Crystals that contain oxygen and their longitudinal speed of sound, Debye temperature and shear modulus

We calculated the longitudinal speed of sound, Debye temperature and shear modulus of 10 crystals that contain oxygen with PET-OMat-S+D3(BJ), using UPET, and the results are collected in the table. The mean atomic mass is not a calculated result. It follows directly from the formula.

<table>
<tr><th>crystal</th><th>longitudinal speed of sound (km/s)</th><th>elastic Debye temperature (K)</th><th>shear modulus (GPa)</th><th>mean atomic mass (u)</th></tr>
<tr><td>Ca2TiMn2O8 (C2/m)</td><td>7.3</td><td>559</td><td>57.64</td><td>28.1</td></tr>
<tr><td>NaLiAlCoO4 (Cm)</td><td>8.0</td><td>763</td><td>97.15</td><td>22.5</td></tr>
<tr><td>Mg3ZnO4 (Pm-3m)</td><td>8.5</td><td>788</td><td>113.13</td><td>25.3</td></tr>
<tr><td>ZrSO (P2_13)</td><td>6.4</td><td>435</td><td>52.49</td><td>46.4</td></tr>
<tr><td>CO2 (P4_12_12)</td><td>10.1</td><td>1119</td><td>146.10</td><td>14.7</td></tr>
<tr><td>LiMg6InO8 (P4/mmm)</td><td>8.4</td><td>766</td><td>103.76</td><td>24.7</td></tr>
<tr><td>Y2VInO7 (Cm)</td><td>5.5</td><td>332</td><td>26.90</td><td>41.4</td></tr>
<tr><td>Na2GaCoO4 (C2/m)</td><td>6.9</td><td>631</td><td>84.40</td><td>29.8</td></tr>
<tr><td>TiO2 (Fd-3m)</td><td>8.0</td><td>353</td><td>16.60</td><td>26.6</td></tr>
<tr><td>GeSnO4 (Cmmm)</td><td>7.1</td><td>572</td><td>94.33</td><td>42.6</td></tr>
</table>

There is a tendency here: where the shear modulus is higher, the Debye temperature is mostly higher as well. Y2VInO7 does not fit this tendency: its shear modulus is higher than that of TiO2 (26.90 GPa against 16.60 GPa), yet its Debye temperature is lower (332 K against 353 K). No crystal in the table exceeds CO2 in shear modulus, which reaches 146.10 GPa there, and none falls below TiO2, at 16.60 GPa.